# Calculated mean nearest-neighbour distance and density for crystals that contain selenium

For 6 crystals that contain selenium, mean nearest-neighbour distance and density were calculated with PBEsol, using VASP 6.6.1. The table gives the results. Mean atomic mass is a property of the formula, not a result of these runs.

| crystal | structure | mean nearest-neighbour distance (Å) | density (g/cm³) | mean atomic mass (u) |
|---|---|---|---|---|
| Cd4PbTe4Se | R3m | 2.79 | 5.91 | 124.62 |
| Cd5PbSe6 | P-3m1 | 2.83 | 7.40 | 103.59 |
| WMoSe6 | P4/mmm | 2.44 | 5.35 | 94.20 |
| Rb2CaHfSe4 | C2/m | 2.87 | 5.17 | 88.17 |
| ZnCd2Se3 | Imm2 | 2.51 | 5.58 | 87.85 |
| In3AgP2Se2 | P-4m2 | 2.57 | 5.30 | 84.03 |

Cd5PbSe6 has the highest density in the table, 7.40 g/cm³. Rb2CaHfSe4 has the lowest, 5.17 g/cm³. Mostly, the mean atomic mass is higher in crystals whose density is higher. Cd5PbSe6 and Cd4PbTe4Se go against this. Cd5PbSe6 has the higher density (7.40 g/cm³ against 5.91 g/cm³), yet its mean atomic mass is lower: 103.59 u against 124.62 u. The heavier atoms of Cd4PbTe4Se would raise its density, but they take up more room: 35.02 Å³ per atom, versus 23.26 Å³ for Cd5PbSe6. Since density is mean atomic mass over volume per atom, this is what makes Cd4PbTe4Se the less dense crystal. Of the crystals listed, 3 contain cadmium. For them the density averages 6.30 g/cm³. The remaining crystals average 5.27 g/cm³.